## Calculated basal-plane lattice thermal conductivity at 300 K and mean nearest-neighbour distance for crystals of three elements

For this exercise we calculated the basal-plane lattice thermal conductivity at 300 K and mean nearest-neighbour distance of 6 crystals of three elements with PET-MAD-S 1.6+D3(BJ), using UPET, and collected the results in the table.

| crystal | structure | basal-plane lattice thermal conductivity at 300 K (W/(m K)) | mean nearest-neighbour distance (Å) |
|---|---|---|---|
| BaMg2P2 | P-3m1 | 7 | 2.7460 |
| CaZn2P2 | P-3m1 | 8 | 2.5097 |
| MgCdS2 | P3m1 | 14 | 2.4640 |
| Al2GaP3 | P3m1 | 60 | 2.3539 |
| MgCdTe2 | P3m1 | 5 | 2.7898 |
| SbTeI | P3m1 | 3 | 3.0524 |

The mean nearest-neighbour distance ranges from 2.3539 Å for Al2GaP3 to 3.0524 Å for SbTeI. The order by basal-plane lattice thermal conductivity at 300 K is the order by mean nearest-neighbour distance turned around.